# Volume per atom and band gap of crystals of space group P-1

For 8 crystals of space group P-1, volume per atom and band gap were calculated with PBE using the unnamed plane-wave code. The results are given below.

| crystal | volume per atom (Å³) | band gap (eV) |
|---|---|---|
| WS2 | 22.4 | 1.84 |
| WCl4F2 | 32.2 | 1.82 |
| Hg3H2 | 26.1 | 1.66 |
| MoTe2 | 27.8 | 1.03 |
| BeTeS4 | 24.6 | 1.03 |
| K | 73.8 | 0.00 |
| Hg | 31.0 | 0.00 |
| Br | 39.4 | 0.00 |

On the whole, band gap decreases as volume per atom increases. Entries with a larger volume per atom mostly show a smaller band gap. The tendency does not hold for WCl4F2 compared with BeTeS4. Although the volume per atom of WCl4F2 is larger (32.2 Å³ against 24.6 Å³), its band gap, 1.82 eV, is larger than the 1.03 eV of BeTeS4.

The band gaps obtained with PBE are, as a rule, smaller than measured band gaps.